Here the calculated mean nearest-neighbour distance and density are shown for 10 crystals that contain titanium. The values come from EAM calculations carried out in LAMMPS. The mean atomic mass follows from the formula of each crystal, so it is known before any calculation is run.

```
crystal,mean nearest-neighbour distance (Å),density (g/cm³),mean atomic mass (u)
TiAl2 (P-3m1),2.89,3.3,33.94
Ti2TaAl11Ni2 (P4mm),2.78,4.5,43.18
Zr2TiAl (R-3m),2.99,5.2,64.32
TiMo2 (Fmmm),2.71,8.2,79.92
Ti2NiW (P4/mmm),2.69,9.0,84.57
TiW2 (I4/mmm),2.77,14.1,138.52
Ti2W5 (Fmmm),2.73,14.7,144.99
TiTa2W3 (P2/m),2.77,15.9,160.21
TiAu4 (I4/m),2.90,15.9,167.15
TiAu4Pt4 (Cm),2.81,18.5,179.56
```

In this table, the mean nearest-neighbour distance and the density show no clear relation to each other. The mean nearest-neighbour distance ranges from 2.69 Å for Ti2NiW to 2.99 Å for Zr2TiAl.